This table covers 11 crystals that contain lithium. The columns give longitudinal speed of sound, transverse speed of sound, density and Young's modulus, calculated with SevenNet-0 using SevenNet.

```
crystal             longitudinal speed of sound (km/s)  transverse speed of sound (km/s)  density (g/cm³)  Young's modulus (GPa)
Li3P (Fm-3m)                                     6.332                               3.7            1.629                  55.05
LiCl (zinc blende)                               4.383                               2.1            1.667                  20.49
Li3AgO3 (P4_2/mnm)                               5.324                               2.9            3.780                  80.23
Li3LaSbP (P3m1)                                  4.388                               2.3            4.188                  59.32
Li2SnTe3 (Cm)                                    2.449                               1.2            4.368                  15.88
Li3LaBiP (P3m1)                                  3.821                               2.0            5.202                  55.55
Li2TaPO6 (R-3)                                   7.702                               4.4            5.866                 286.42
NaLiCuW2O8 (P1)                                  4.217                               2.3            6.242                  83.99
LiBiO3 (R-3c)                                    4.915                               2.7            6.909                 131.30
NaLi3Ta4O12 (R32)                                5.779                               3.4            7.080                 201.41
LiTaO2 (P6_3/mmc)                                5.042                               2.5            9.354                 151.52
```

The density ranges from 1.629 g/cm³ for Li3P to 9.354 g/cm³ for LiTaO2. Sorting by the density roughly sorts the crystals by the Young's modulus as well, in the same direction. The tendency does not hold for Li2SnTe3 and Li3P. Li2SnTe3 has a higher density (4.368 g/cm³ vs. 1.629 g/cm³). Its Young's modulus is nonetheless lower (15.88 GPa vs. 55.05 GPa). The mean density is 7.433 g/cm³ among the 3 crystals that contain tantalum. It is 4.248 g/cm³ among the others.